# Volume per atom, lattice parameter b and density across crystals of space group Pnma that contain selenium

We calculated volume per atom, lattice parameter b and density for 6 crystals of space group Pnma that contain selenium with PBEsol, using GPAW. The table gives the results.

```
crystal    volume per atom (Å³)   b (Å)  density (g/cm³)
FeHSe2                    14.24  3.5201            6.262
NaHfCuSe3                 21.60  3.7955            6.430
AlHSe2                    19.27  3.6274            4.006
InSe                      25.36  3.9298            6.343
TiSe                      16.85  3.4086            6.251
MnSe2                     18.66  3.4540            6.316
```

A larger volume per atom generally goes with a larger lattice parameter b in this set. The trend does not hold for TiSe and FeHSe2. With 16.85 Å³ against 14.24 Å³, the volume per atom of TiSe is larger, while its lattice parameter b, 3.4086 Å against 3.5201 Å, is smaller. InSe has the largest volume per atom in the table, 25.36 Å³. The smallest volume per atom, 14.24 Å³, belongs to FeHSe2.